### Work function and surface energy of films with (11-20) faces

The values of work function and surface energy below were calculated, not measured. They cover 10 films with (11-20) faces and were obtained with PBE in Quantum ESPRESSO.

| crystal | crystal structure | film | work function (eV) | surface energy (J/m²) |
|---|---|---|---|---|
| TiCuSb(11-20) | P6_3/mmc | 9.0 Å | 4.191 | 0.74 |
| SiGeC(11-20) | P3m1 | 8.3 Å | 4.585 | 0.75 |
| Ag(11-20) | hcp | 8.8 Å | 4.145 | 0.83 |
| AlCu(11-20) | R-3m | 9.7 Å | 4.303 | 1.10 |
| B3SbP2(11-20) | P3m1 | 5.1 Å | 5.363 | 1.28 |
| Nb2CN(11-20) | P3m1 | 8.2 Å | 3.833 | 1.44 |
| NbSiC2(11-20) | P3m1 | 6.4 Å | 3.970 | 1.73 |
| WSiC2(11-20) | P3m1 | 9.3 Å | 4.532 | 1.99 |
| TaVN2(11-20) | P-6m2 | 7.2 Å | 4.265 | 2.93 |
| IrRu(11-20) | R-3m | 8.1 Å | 4.570 | 2.95 |

Knowing the work function of a crystal here says little about its surface energy.